The table lists the defect formation energy, outward shift of the neighbours and maximum shift of a host atom of 15 point defects in crystals that contain arsenic, calculated with PBE in VASP.

| crystal | crystal structure | defect | defect formation energy (eV) | mean outward shift of neighbours (Å) | max. shift of a host atom (Å) |
|---|---|---|---|---|---|
| Al2SbAs | Cm | As vacancy (site 2 of 2), cell of 31 atoms | 3.8 | -0.22 | 0.83 |
| Al3In3As5P | Pmm2 | As vacancy (site 3 of 5), cell of 23 atoms | 2.1 | -0.19 | 0.81 |
| Al4SbAsP2 | P-42m | As vacancy, cell of 31 atoms | 3.1 | -0.26 | 0.51 |
| Ga3In2As2P3 | Cm | P vacancy (next to 1 Ga and 3 In), cell of 29 atoms | 2.4 | -0.21 | 0.44 |
| Mg2ZnAsP | P3m1 | Zn-on-P antisite, cell of 30 atoms | 3.1 | 0.01 | 0.39 |
| Ga2In2AsP3 | R3m | In vacancy (next to 1 As and 3 P), cell of 31 atoms | 3.1 | -0.28 | 0.38 |
| Al2Ga3AsP4 | Imm2 | Ga vacancy (next to 1 As and 3 P), cell of 29 atoms | 4.1 | -0.16 | 0.37 |
| Al4Ga3As7 | R3m | As vacancy (site 1 of 7), cell of 41 atoms | 3.8 | -0.26 | 0.37 |
| Na2Re2AsP | P4mm | Re vacancy, +3% biaxial strain in the (001) plane, cell of 23 atoms | -0.3 | -0.01 | 0.19 |
| AlIn2As3 | Imm2 | In-on-Al antisite, cell of 30 atoms | 0.5 | 0.15 | 0.16 |
| Ga2AsP | R3m | P-on-Ga antisite (next to 1 Ga and 3 P), cell of 28 atoms | 2.0 | 0.03 | 0.14 |
| Ga2In2SbAs3 | Pm | Ga-on-As antisite (site 3 of 3), cell of 32 atoms | 1.5 | -0.05 | 0.08 |
| Ga3Sb2As | P3m1 | Ga-on-As antisite, cell of 24 atoms | 1.3 | -0.05 | 0.07 |
| GaIn3As3P | R3m | As-on-P antisite, cell of 32 atoms | -0.2 | 0.06 | 0.06 |
| AlGa2As2P | Imm2 | Ga-on-Al antisite, cell of 30 atoms | 0.3 | 0.01 | 0.01 |

In most cases, a crystal with a higher defect formation energy also has a larger maximum shift of a host atom. Compared with the As vacancy in Al3In3As5P, the Ga vacancy in Al2Ga3AsP4 has the higher defect formation energy (4.1 eV against 2.1 eV) and still the smaller maximum shift of a host atom (0.37 Å against 0.81 Å).

A further exception: the Ga-on-As antisite in Ga3Sb2As has a higher defect formation energy than the Re vacancy in Na2Re2AsP (1.3 eV against -0.3 eV), while the maximum shift of a host atom of the Ga-on-As antisite in Ga3Sb2As (0.07 Å) is smaller than that of the Re vacancy in Na2Re2AsP (0.19 Å). The largest maximum shift of a host atom is found for the As vacancy in Al2SbAs and the smallest for the Ga-on-Al antisite in AlGa2As2P, with 0.83 Å and 0.01 Å. A mean maximum shift of a host atom of 0.21 Å holds for the 9 crystals that contain gallium, and one of 0.48 Å for the others.